Calculated mean nearest-neighbour distance, band gap, density and formation energy of crystals of space group R-3c

The table below lists the mean nearest-neighbour distance, band gap, density and formation energy of 9 crystals of space group R-3c, calculated with PBEsol in Quantum ESPRESSO 7.5.

```
crystal   mean nearest-neighbour distance (Å)  band gap (eV)  density (g/cm³)  formation energy (eV/atom)
Ca4PdSe6                               2.6961           0.15            4.716                      −1.458
Al5Ir                                  2.6806           0.00            6.073                      −0.257
Ca4PdS6                                2.5610           0.66            3.340                      −1.591
AlInSe3                                2.5461           0.00            5.591                      −0.525
AlInS3                                 2.4082           1.22            4.151                      −0.741
AlGaS3                                 2.2578           1.17            3.536                      −0.767
Ca4PdO6                                2.1500           1.83            4.392                      −2.409
Ga2O3                                  1.9291           2.70            6.425                      −1.928
AlF3                                   1.8101           7.68            3.116                      −3.561
```

Along Ca4PdO6 1.83 eV, Ca4PdS6 0.66 eV, Ca4PdSe6 0.15 eV, where a single element is exchanged for the one below it in the periodic table, every step brings a decrease in band gap. As a rule, though with some exceptions, the band gap is smaller for crystals whose mean nearest-neighbour distance is larger. The tendency does not hold for Ca4PdSe6 and AlInSe3: Ca4PdSe6 has the larger mean nearest-neighbour distance of the two, 2.6961 Å against 2.5461 Å, but its band gap, 0.15 eV, is larger than that of AlInSe3, 0.00 eV.